Crystals that contain silicon: calculated volume per atom, maximum zone-centre phonon frequency without LO shift and density

The table below lists the volume per atom, maximum zone-centre phonon frequency without LO shift and density of 14 crystals that contain silicon. All values were calculated with PBE in CP2K.

| crystal | structure | volume per atom (Å³) | max. phonon at Γ, no LO shift (cm⁻¹) | density (g/cm³) |
|---|---|---|---|---|
| SiPb | zinc blende | 31.54 | 279.2 | 6.19 |
| CoMoSi | half-Heusler | 14.22 | 321.8 | 7.12 |
| Si6GeSn | R3m | 22.52 | 468.6 | 3.32 |
| Si2GeSn | Pmm2 | 24.85 | 431.5 | 4.13 |
| Ti2Pt2SiGe | P-4m2 | 17.54 | 328.9 | 9.26 |
| Si5Ge | I-4m2 | 20.92 | 492.6 | 2.82 |
| HfSi2 | Fddd | 16.14 | 368.6 | 8.05 |
| NiSi | CsCl type | 11.46 | 223.6 | 6.28 |
| Co2SiGe | P4/mmm | 11.75 | 279.1 | 7.72 |
| SiGe | Pmma | 22.05 | 470.3 | 3.79 |
| SiO2 | P6_222 | 13.98 | 1154.3 | 2.38 |
| WMo2Si6 | C222 | 13.55 | 413.3 | 7.41 |
| IrSi | CsCl type | 13.46 | 180.3 | 13.59 |
| NiPtSi | I-4m2 | 14.26 | 359.9 | 10.94 |

The highest maximum zone-centre phonon frequency without LO shift in the table belongs to SiO2, with 1154.3 cm⁻¹, and the lowest maximum zone-centre phonon frequency without LO shift to IrSi, with 180.3 cm⁻¹. Looking down the table, one sees that the density mostly runs opposite to the maximum zone-centre phonon frequency without LO shift: crystals with a higher maximum zone-centre phonon frequency without LO shift usually have a lower density. A comparison of NiPtSi with NiSi runs against this tendency: NiPtSi has a higher maximum zone-centre phonon frequency without LO shift (359.9 cm⁻¹ against 223.6 cm⁻¹), and yet its density, 10.94 g/cm³, is higher than the 6.28 g/cm³ of NiSi. The tendency is broken again by HfSi2 and SiPb. For HfSi2 we find a higher maximum zone-centre phonon frequency without LO shift than for SiPb, namely 368.6 cm⁻¹ against 279.2 cm⁻¹, and yet a density of 8.05 g/cm³, which is higher than the 6.19 g/cm³ found for SiPb.